Volume per atom and lattice parameter c for a set of crystals of the WC type that contain nitrogen

This section reports the volume per atom and lattice parameter c of 6 crystals of the WC type that contain nitrogen. The values were computed at the r2SCAN level using GPAW.

```
crystal  volume per atom (Å³)   c (Å)
WN                      10.18  2.8903
TaN                     10.79  2.8851
NbN                     10.82  2.8719
TiN                      9.82  2.7143
GaN                      9.98  2.6590
VN                       8.57  2.6423
```

The lattice parameter c and the volume per atom tend to increase together. The tendency does not hold for WN and NbN: WN has the larger lattice parameter c, 2.8903 Å against 2.8719 Å, but a smaller volume per atom, 10.18 Å³ against 10.82 Å³. The lattice parameter c ranges from 2.6423 Å for VN to 2.8903 Å for WN.